**Crystals of four elements and their calculated minimum direct gaps**

For 6 crystals of four elements, the minimum direct gaps were calculated with PBEsol using FLEUR, and the results are collected in the table below. The crystal structures used in these calculations had previously been relaxed with rVV10. The column for the mean atomic mass is derived from the formula of each crystal rather than from the calculations.

```
crystal	minimum direct gap (eV)	mean atomic mass (u)
SnBiSbTe4 (R3m)	0.24	137
CdPbTeSe (R3m)	0.97	132
ZnPbTeSe (R3m)	1.13	120
MgPbTeSe (R3m)	1.74	110
TiSnPb2O6 (P4mm)	2.31	68
Ca2TiSnO6 (P4mm)	2.60	34
```

Without a single exception, the order of the crystals by mean atomic mass inverts their order by minimum direct gap. The minimum direct gap ranges from 0.24 eV for SnBiSbTe4 to 2.60 eV for Ca2TiSnO6.